**Calculated mean nearest-neighbour distance and surface energy for films with (10-10) faces**

For 16 films with (10-10) faces, the mean nearest-neighbour distance and surface energy were calculated with PET-OMat-S using UPET, and the results are collected in the table below.

| crystal | crystal structure | film | mean nearest-neighbour distance (Å) | surface energy (J/m²) |
|---|---|---|---|---|
| Co2Pd(10-10) | P6_3/mmc | 3.6 Å | 2.4193 | 1.914 |
| TiAl(10-10) | P-3m1 | 10.2 Å | 2.7625 | 1.384 |
| AlGa(10-10) | R-3m | 8.3 Å | 2.7328 | 0.588 |
| InP(10-10) | NiAs type | 10.1 Å | 2.7567 | 0.515 |
| Hf2NbN3(10-10) | P-3m1 | 8.3 Å | 2.1237 | 2.194 |
| CrGeTe2(10-10) | P-3m1 | 7.2 Å | 2.7886 | 0.154 |
| FeAuTe2(10-10) | P-3m1 | 10.7 Å | 2.6976 | 0.269 |
| AlAg(10-10) | P-3m1 | 5.1 Å | 2.6601 | 0.682 |
| TaN(10-10) | NiAs type | 5.1 Å | 2.1405 | 1.679 |
| Pd(10-10) | hcp | 7.1 Å | 2.6914 | 1.269 |
| NiSb(10-10) | NiAs type | 13.8 Å | 2.5525 | 0.891 |
| NbN(10-10) | NiAs type | 5.0 Å | 2.1532 | 1.556 |
| AlNi(10-10) | R-3m | 6.2 Å | 2.4215 | 1.335 |
| CoSn(10-10) | P6/mmm | 6.0 Å | 2.5450 | 1.301 |
| Zr2HfN3(10-10) | P-3m1 | 8.3 Å | 2.1476 | 2.292 |
| NiPt(10-10) | R-3m | 6.2 Å | 2.5275 | 2.099 |

If the crystals are compared in pairs, the one with the larger mean nearest-neighbour distance usually has the lower surface energy. The trend does not hold everywhere. Compare TiAl(10-10) and AlAg(10-10), with a mean nearest-neighbour distance of 2.7625 Å and 2.6601 Å respectively. Although TiAl(10-10) has the larger mean nearest-neighbour distance, its surface energy of 1.384 J/m² is higher than the 0.682 J/m² found for AlAg(10-10). The mean nearest-neighbour distance hardly distinguishes FeAuTe2(10-10) from Pd(10-10), with 2.6976 Å against 2.6914 Å. The surface energy, by contrast, is 0.269 J/m² for FeAuTe2(10-10) and 1.269 J/m² for Pd(10-10).